### Summary of surface energy, ionisation energy and minimum direct gap across films that contain aluminium

Entries: 10 films that contain aluminium. Columns: surface energy, ionisation energy and minimum direct gap, as calculated with PBE in CP2K.

| crystal | crystal structure | film | surface energy (J/m²) | ionisation energy (eV) | minimum direct gap (eV) |
|---|---|---|---|---|---|
| NbAlO4(100) | C2/m | 11.7 Å | 1.366 | 7.705 | 3.326 |
| AlGaO3(10-11) | R-3 | 8.1 Å | 1.657 | 7.224 | 2.589 |
| Al4InAs2P3(11-20) | R3m | 4.0 Å | 0.593 | 5.962 | 2.223 |
| AlB2N3(100) | Imm2 | 8.2 Å | 1.718 | 5.645 | 2.647 |
| GaAlP2(100) | P-4m2 | 17.5 Å | 0.854 | 5.494 | 1.586 |
| Al3In2SbAs4(11-20) | R3m | 8.5 Å | 0.489 | 5.110 | 1.198 |
| Al2In3As4P(010) | Cm | 6.3 Å | 0.603 | 5.107 | 0.870 |
| ScAlIn2N4(010) | Cm | 8.6 Å | 1.302 | 4.862 | 1.086 |
| AlGaCu2O4(010) | C2/m | 5.9 Å | 1.002 | 4.806 | 0.841 |
| Al2CS(11-20) | R3m | 8.7 Å | 1.205 | 4.692 | 0.835 |

Crystals with a larger minimum direct gap mostly have a higher ionisation energy. The comparison between AlB2N3(100) and AlGaO3(10-11) breaks the pattern. The minimum direct gap is 2.647 eV for AlB2N3(100) and 2.589 eV for AlGaO3(10-11), but the ionisation energy of AlB2N3(100), 5.645 eV, is lower than the 7.224 eV found for AlGaO3(10-11).